# Crystals that contain phosphorus: Poisson's ratio, elastic constant C44 and minimum optical phonon frequency

The table lists the Poisson's ratio, elastic constant C44 and minimum optical phonon frequency of 11 crystals that contain phosphorus, which we calculate with PET-OMAD-S in UPET 0.3.1.

```json
[
  {"crystal": "Lu3InP", "structure": "Pm-3m", "Poisson's ratio": 0.276, "C44 (GPa)": 19.97, "min. optical phonon at Γ (cm⁻¹)": 40.4},
  {"crystal": "TaNbP2", "structure": "P4/mmm", "Poisson's ratio": 0.365, "C44 (GPa)": 27.13, "min. optical phonon at Γ (cm⁻¹)": -189.4},
  {"crystal": "SrP", "structure": "P-62m", "Poisson's ratio": 0.251, "C44 (GPa)": 34.28, "min. optical phonon at Γ (cm⁻¹)": 97.8},
  {"crystal": "Ga8SbP5N2", "structure": "R3m", "Poisson's ratio": 0.309, "C44 (GPa)": 34.58, "min. optical phonon at Γ (cm⁻¹)": 30.1},
  {"crystal": "GaP", "structure": "wurtzite", "Poisson's ratio": 0.259, "C44 (GPa)": 37.10, "min. optical phonon at Γ (cm⁻¹)": 69.2},
  {"crystal": "Ga4Sb3P", "structure": "P-43m", "Poisson's ratio": 0.267, "C44 (GPa)": 39.08, "min. optical phonon at Γ (cm⁻¹)": 56.7},
  {"crystal": "Ga2BiP", "structure": "I-42d", "Poisson's ratio": 0.273, "C44 (GPa)": 40.14, "min. optical phonon at Γ (cm⁻¹)": 46.3},
  {"crystal": "Ga4SbAs2P", "structure": "P-42m", "Poisson's ratio": 0.249, "C44 (GPa)": 48.65, "min. optical phonon at Γ (cm⁻¹)": 69.6},
  {"crystal": "Al2GaP3", "structure": "I-4m2", "Poisson's ratio": 0.274, "C44 (GPa)": 56.42, "min. optical phonon at Γ (cm⁻¹)": 103.6},
  {"crystal": "GaB2SbP2", "structure": "P3m1", "Poisson's ratio": 0.240, "C44 (GPa)": 62.83, "min. optical phonon at Γ (cm⁻¹)": 82.6},
  {"crystal": "Al6PN5", "structure": "P31m", "Poisson's ratio": 0.267, "C44 (GPa)": 85.99, "min. optical phonon at Γ (cm⁻¹)": 198.7}
]
```

Of all entries, Al6PN5 has the highest elastic constant C44, at 85.99 GPa, and Lu3InP has the lowest, at 19.97 GPa. Crystals with a higher elastic constant C44 mostly have a higher minimum optical phonon frequency as well. Ga2BiP and SrP run against this tendency: Ga2BiP has the higher elastic constant C44 of the two (40.14 GPa against 34.28 GPa), yet its minimum optical phonon frequency, 46.3 cm⁻¹, is lower than that of SrP, 97.8 cm⁻¹.

The phonon table uses negative numbers for imaginary frequencies. Each of these signals that the structure, as given, is not stable in this form.